**Crystals that contain tellurium compared by maximum atomic spin moments**

For 11 crystals that contain tellurium, maximum atomic spin moments were calculated with AM05, using Quantum ESPRESSO. The results are collected below. The crystal structures had been relaxed with PBEsol before these calculations. Mean atomic masses are taken from the formulas, not from the calculations.

| crystal | max. spin moment of an atom (μB) | mean atomic mass (u) |
|---|---|---|
| MnCrTe2 (P-3m1) | 3.599 | 91 |
| Fe4Te3Se (P-6m2) | 1.921 | 86 |
| MnCoTeSe (P3m1) | 3.312 | 80 |
| Mn4Te3Se (P-6m2) | 3.603 | 85 |
| CrFeTe2 (P-3m1) | 2.882 | 91 |
| CrNiTe2 (P-3m1) | 2.738 | 91 |
| Mn6TeSe4S (P3m1) | 4.111 | 67 |
| CrCoTe2 (P-3m1) | 3.053 | 92 |
| Fe4TeSe3 (Pmm2) | 1.963 | 73 |
| V2TeSe (P-6m2) | 1.662 | 77 |
| MnZnCdTe3 (Imm2) | 4.213 | 103 |

No consistent trend connects the maximum atomic spin moments to the mean atomic masses in this set. The maximum atomic spin moment ranges from 1.662 μB for V2TeSe to 4.213 μB for MnZnCdTe3. The mean atomic mass hardly separates Fe4Te3Se (86 u) from Mn4Te3Se (85 u), while the maximum atomic spin moment does, with 1.921 μB against 3.603 μB.